Calculated mean nearest-neighbour distance and density of crystals of space group R3m

For 11 crystals of space group R3m, the table gives mean nearest-neighbour distance and density. The values come from PET-MAD-S 1.6 calculations that I run in UPET.

\begin{tabular}{lrr}
\hline
crystal & mean nearest-neighbour distance (Å) & density (g/cm³) \\
\hline
Al2GaInSb4 & 2.683 & 4.9 \\
Hg2PCl & 2.545 & 6.8 \\
Si3Ge2Sn5 & 2.534 & 4.9 \\
In4Sb2PN & 2.510 & 5.7 \\
K4TaNb3S12 & 2.507 & 3.5 \\
Si3Ge5Pb2 & 2.486 & 5.6 \\
Al5In2As5P2 & 2.448 & 4.0 \\
TiCdAsP & 2.408 & 4.5 \\
ZrHfCN & 2.295 & 9.9 \\
Al2PN & 2.023 & 2.8 \\
Si3GeSn2N8 & 1.917 & 5.9 \\
\hline
\end{tabular}

Al2PN has the lowest density, 2.8 g/cm³, and ZrHfCN the highest, 9.9 g/cm³. Between the mean nearest-neighbour distance and the density, this table shows no clear relation. Of the crystals in the table, 3 contain aluminium. Their mean density is 3.9 g/cm³, against 5.8 g/cm³ for the others.